Computed values of minimum direct gaps: crystals of space group Cmmm

This table contains calculated minimum direct gaps for 13 crystals of space group Cmmm. Method: WC. Program: FLEUR. All structures had been relaxed with PBE before these calculations. Mean atomic masses are taken from the formulas, not from the calculations.

```
crystal	mean atomic mass (u)	minimum direct gap (eV)
TiSiO4	23.3	1.033
Si3GeO8	23.7	3.502
Mg3ZnO4	25.3	3.159
SiGeO4	27.5	2.648
YAl3N4	28.2	1.686
ZrSiO4	30.6	1.342
SiTeO4	36.6	0.930
HfTi3O8	37.5	2.032
ScSbO4	38.5	1.384
HfSiO4	45.1	1.781
MgHgF4	50.1	2.275
ZrHfO4	55.6	3.537
BiSbO4	65.8	1.808
```

The largest minimum direct gap in the table belongs to ZrHfO4 (3.537 eV), the smallest minimum direct gap to SiTeO4 (0.930 eV). No clear relation between minimum direct gap and mean atomic mass is seen in this table.